Values of shear modulus, transverse speed of sound and bulk modulus for a set of crystals that contain titanium

The table lists shear modulus, transverse speed of sound and bulk modulus for 10 crystals that contain titanium. I calculated every value with rigid-ion Morse, running LAMMPS.

| crystal | structure | shear modulus (GPa) | transverse speed of sound (km/s) | bulk modulus (GPa) |
|---|---|---|---|---|
| Ba4TiSn3O12 | Im-3m | 91 | 3.632 | 156.23 |
| Ti2MnNi3O8 | R-3m | 77 | 3.929 | 161.55 |
| SrTiO3 | cubic perovskite | 96 | 4.368 | 169.02 |
| SrMgTi2O6 | Fm-3m | 100 | 4.793 | 170.54 |
| BaSrZrTiO6 | P4/nmm | 90 | 3.966 | 170.87 |
| CaTiAl2O6 | P4/mmm | 59 | 3.876 | 195.64 |
| Zr6TiGeO16 | C2 | 111 | 4.447 | 224.65 |
| Ti2GeSnO8 | Immm | 131 | 4.908 | 232.42 |
| Ti2SiGeO8 | C2/m | 139 | 5.473 | 259.57 |
| TiSi2GeO8 | Pm | 134 | 5.380 | 280.36 |

On the whole, the transverse speed of sound rises with the shear modulus in this table. Ba4TiSn3O12 doesn't follow this. Its shear modulus is higher than that of Ti2MnNi3O8 (91 GPa against 77 GPa), yet its transverse speed of sound, 3.632 km/s, is lower than the 3.929 km/s of Ti2MnNi3O8. In terms of transverse speed of sound, the range runs from 3.632 km/s for Ba4TiSn3O12 up to 5.473 km/s for Ti2SiGeO8.

These results don't settle which of the crystals can be made. A few of them exist only on paper.